**Computed Young's modulus and density of crystals that contain fluorine**

For 14 crystals that contain fluorine, Young's modulus and density were calculated with PBEsol in GPAW and are tabulated below.

| crystal | structure | Young's modulus (GPa) | density (g/cm³) |
|---|---|---|---|
| HgF2 | fluorite | 49.09 | 9.28 |
| Cs2CuBiF6 | P4/mmm | 39.12 | 5.45 |
| LuScF6 | P2/m | 114.82 | 5.40 |
| CsMnF3 | cubic perovskite | 80.69 | 5.06 |
| Ba2HF3 | R3m | 63.77 | 4.69 |
| RbMnF3 | cubic perovskite | 79.64 | 4.30 |
| RbMgF3 | cubic perovskite | 116.43 | 4.13 |
| CsRbMnF6 | F-43m | 19.07 | 3.89 |
| SrCa2F6 | I4/mmm | 98.35 | 3.67 |
| Mg3FeF8 | Cmmm | 103.74 | 3.44 |
| CaF2 | fluorite | 108.61 | 3.25 |
| MgF2 | rutile | 129.83 | 3.14 |
| Ca4H3F5 | P-43m | 98.28 | 2.71 |
| H4NF | P6_3mc | 16.21 | 1.05 |

The density ranges from 1.05 g/cm³ for H4NF to 9.28 g/cm³ for HgF2. Across the table, the density gives little indication of the Young's modulus. Similar density (5.45 g/cm³ for Cs2CuBiF6, 5.40 g/cm³ for LuScF6) does not imply similar Young's modulus here: 39.12 GPa against 114.82 GPa. Crystals that contain hydrogen (3 in total) average 2.82 g/cm³ in density, the others 4.64 g/cm³.